# Computed effective hole mass and minimum direct gap of selected crystals that contain silicon

Calculated values of effective hole mass and minimum direct gap for 9 crystals that contain silicon follow. Method: mBJ. Program: VASP 6.6.1. Structures: relaxed with r2SCAN before these calculations.

```
crystal,hole mass (mₑ),minimum direct gap (eV)
Si4SnC5 (R3m),0.62,3.100
HfSi2GeO8 (Pmmm),2.36,3.466
Hf2TiSiO8 (Cmm2),2.59,3.213
Mg4SiGeO8 (P3m1),4.45,6.387
SiCO4 (I4_1md),2.65,6.671
Ti5SiN8 (F-43m),0.81,1.142
SiSn3O8 (R-3),2.46,2.750
LuAlSi2O7 (C2/c),3.51,6.209
Mg3ZnSi2Ge2N8 (P1),1.84,4.477
```

Where the minimum direct gap is larger, the effective hole mass is usually larger too. Mg3ZnSi2Ge2N8 runs against this: its minimum direct gap is larger than that of Hf2TiSiO8 (4.477 eV against 3.213 eV), yet its effective hole mass is smaller (1.84 mₑ against 2.59 mₑ).